For this exercise I calculated the outward shift of the neighbours and gap between filled and empty levels of 7 point defects in crystals that contain zinc with r2SCAN, running the unnamed code, and collected the results in the table below.

```
crystal      crystal structure                                      defect  mean outward shift of neighbours (Å)  gap between filled and empty levels (eV)
ZnF2                  P4_2/mnm                 F vacancy, cell of 23 atoms                                -0.036                                      0.00
Mg3ZnO4                   Cmmm                Zn vacancy, cell of 31 atoms                                 0.112                                      0.00
MgZn6Te7                   R3m  Zn vacancy (site 2 of 6), cell of 41 atoms                                -0.130                                      0.00
Zn7TeSe2S4                 R3m   S vacancy (site 3 of 4), cell of 41 atoms                                -0.204                                      0.47
ZnAl2Se4                   I-4  Al vacancy (site 1 of 2), cell of 34 atoms                                -0.424                                      0.77
Zn5Te2S3                    C2  Zn vacancy (site 3 of 3), cell of 39 atoms                                -0.231                                      1.13
Zn2Cd3Se2S3                R3m  S vacancy (next to 4 Cd), cell of 29 atoms                                -0.415                                      1.33
```

A mean gap between filled and empty levels of 0.98 eV holds for the 3 crystals that contain sulfur, and one of 0.19 eV for all others. I see a tendency for outward shift of the neighbours and gap between filled and empty levels to move in opposite directions, with some exceptions. Among the exceptions I count the Zn vacancy in Zn5Te2S3 and the Al vacancy in ZnAl2Se4. Here the crystal with the larger outward shift of the neighbours, the Zn vacancy in Zn5Te2S3 (-0.231 Å against -0.424 Å), has the larger gap between filled and empty levels (1.13 eV against 0.77 eV).